How films that contain oxygen compare in electron affinity, minimum direct gap and ionisation energy

The electron affinity, minimum direct gap and ionisation energy of 8 films that contain oxygen fill the table below. None of these numbers is measured. Quantum ESPRESSO computes them all with PBE+D3. Before these calculations, PBE relaxes the crystal structures.

<table>
<tr><th>crystal</th><th>crystal structure</th><th>film</th><th>electron affinity (eV)</th><th>minimum direct gap (eV)</th><th>ionisation energy (eV)</th></tr>
<tr><td>SiO2(0001)</td><td>P3_221</td><td>11.0 Å</td><td>4.785</td><td>3.6</td><td>8.38</td></tr>
<tr><td>Cd2As2O7(110)</td><td>C2/m</td><td>16.7 Å</td><td>5.458</td><td>2.0</td><td>7.24</td></tr>
<tr><td>Lu2O3(0001)</td><td>P-3m1</td><td>17.3 Å</td><td>2.626</td><td>4.0</td><td>6.59</td></tr>
<tr><td>NaBiO2(001)</td><td>C2/c</td><td>9.6 Å</td><td>2.615</td><td>2.0</td><td>4.54</td></tr>
<tr><td>SiGeO4(010)</td><td>Cmmm</td><td>6.2 Å</td><td>5.641</td><td>2.3</td><td>7.96</td></tr>
<tr><td>ZnO(10-10)</td><td>wurtzite</td><td>8.5 Å</td><td>4.781</td><td>1.1</td><td>5.83</td></tr>
<tr><td>MgZnO2(10-10)</td><td>R-3m</td><td>5.3 Å</td><td>3.776</td><td>1.1</td><td>4.86</td></tr>
<tr><td>MgZn2O3(010)</td><td>Imm2</td><td>19.6 Å</td><td>4.581</td><td>1.6</td><td>6.11</td></tr>
</table>

Where the electron affinity is larger, the ionisation energy tends to be higher too. The trend does not hold for ZnO(10-10) and Lu2O3(0001). The electron affinity of ZnO(10-10) (4.781 eV) exceeds that of Lu2O3(0001) (2.626 eV), while the ionisation energy of ZnO(10-10) (5.83 eV) is lower than the 6.59 eV of Lu2O3(0001).